## Calculated values of band gap and formation energy for crystals that contain bromine

Here we gather the calculated band gap and formation energy of 9 crystals that contain bromine. Every value was obtained with PBE using Quantum ESPRESSO 7.5. Calculations like these leave open whether every crystal listed here can be made. Some of them exist only on paper.

```
crystal,structure,band gap (eV),formation energy (eV/atom)
RbCaIBr2,Pmma,3.53,-1.9145
MgZn2Br6,P-3m1,2.53,-0.9183
Cd3BrCl3F2,Fmm2,2.32,-1.3584
KScPBr,R3m,2.12,-1.3033
ScAlBr2Cl4,P-1,2.08,-1.6345
MoSnBr2N2,P-6m2,0.00,0.0379
ScBr2,fluorite,0.00,-1.2872
VBrN,Cmmm,0.00,-0.3972
Hg2PBr,R3m,0.00,-0.1323
```

As a tendency, the crystals whose formation energy is higher show a smaller band gap, even if a few do not fit. Compare MgZn2Br6 with ScAlBr2Cl4: MgZn2Br6 has the higher formation energy, −0.9183 eV/atom against −1.6345 eV/atom, while its band gap of 2.53 eV is larger than the 2.08 eV of ScAlBr2Cl4. Although KScPBr and ScBr2 hardly differ in formation energy (−1.3033 eV/atom and −1.2872 eV/atom), they are clearly apart in band gap, the values being 2.12 eV for KScPBr and 0.00 eV for ScBr2.